The table lists the Grüneisen parameter, refractive index and phonon-limited electron mobility at 300 K of 8 crystals of two elements, calculated with PBEsol in Quantum ESPRESSO. Mobilities combine HSE06 bands (VASP) with GGA electron–phonon couplings (Quantum ESPRESSO).

| crystal | structure | Grüneisen parameter at 300 K | long-wavelength refractive index | electron mobility at 300 K (cm²/(V s)) |
|---|---|---|---|---|
| MgSe | rock salt | 1.68 | 2.6 | 147.62 |
| Al4C3 | R-3m | 1.19 | 2.8 | 248.74 |
| BN | zinc blende | 0.84 | 2.1 | 1140.46 |
| AlN | wurtzite | 0.75 | 2.1 | 792.58 |
| SiC | zinc blende | 0.70 | 2.7 | 2052.96 |
| SiC | wurtzite | 0.69 | 2.7 | 1586.83 |
| AlSb | zinc blende | 0.50 | 3.5 | 342.71 |
| MgS | wurtzite | 0.45 | 2.0 | 189.75 |

The Grüneisen parameter ranges from 0.45 for MgS to 1.68 for MgSe. Sorting the crystals by phonon-limited electron mobility at 300 K does not produce any clear ordering in Grüneisen parameter.